We look at the density, elastic constant C12, lattice parameter a and shear modulus of 16 crystals of the Cu3Au type. The numbers are calculated, not measured. The method is SevenNet-l3i5, and the program is SevenNet 0.13.0.

\begin{tabular}{lrrrr}
\hline
crystal & density (g/cm³) & C12 (GPa) & a (Å) & shear modulus (GPa) \\
\hline
ScAl3 & 2.996 & 54.4 & 4.1168 & 35.3 \\
ScGa3 & 6.018 & 53.0 & 4.1237 & 19.3 \\
TiCo3 & 7.981 & 130.2 & 3.6023 & 41.3 \\
MnCu3 & 8.113 & 116.3 & 3.6905 & 40.0 \\
ZrCo3 & 8.415 & 162.0 & 3.7537 & 42.5 \\
FeCo3 & 8.647 & 192.6 & 3.5484 & 74.5 \\
Fe3Sb & 8.808 & 106.7 & 3.7923 & 37.2 \\
ScPd3 & 9.345 & 115.2 & 4.0149 & 50.2 \\
Ni3Sn & 9.467 & 134.8 & 3.7255 & 59.2 \\
CoPd3 & 10.808 & 164.8 & 3.8733 & 68.2 \\
HfCo3 & 11.384 & 161.5 & 3.7283 & 37.7 \\
Pd3Rh & 11.571 & 156.2 & 3.9276 & 60.2 \\
Cu3Pt & 12.404 & 145.2 & 3.7238 & 60.1 \\
ZrPt3 & 16.847 & 183.1 & 4.0550 & 66.2 \\
TiPt3 & 17.042 & 196.0 & 3.9513 & 72.3 \\
FeIr3 & 19.010 & 225.9 & 3.8087 & 140.0 \\
\hline
\end{tabular}

Crystals with a higher elastic constant C12 mostly have a higher shear modulus as well. This is a tendency, not a strict rule. One exception is HfCo3 against ScPd3. HfCo3 has the higher elastic constant C12 (161.5 GPa against 115.2 GPa). Yet its shear modulus is lower: 37.7 GPa against 50.2 GPa. The series TiCo3 130.2 GPa, ZrCo3 162.0 GPa, HfCo3 161.5 GPa replaces one element by the next one down its group. The elastic constant C12 shows no steady trend along it. FeIr3 has the highest elastic constant C12 here, 225.9 GPa. ScGa3 has the lowest, 53.0 GPa.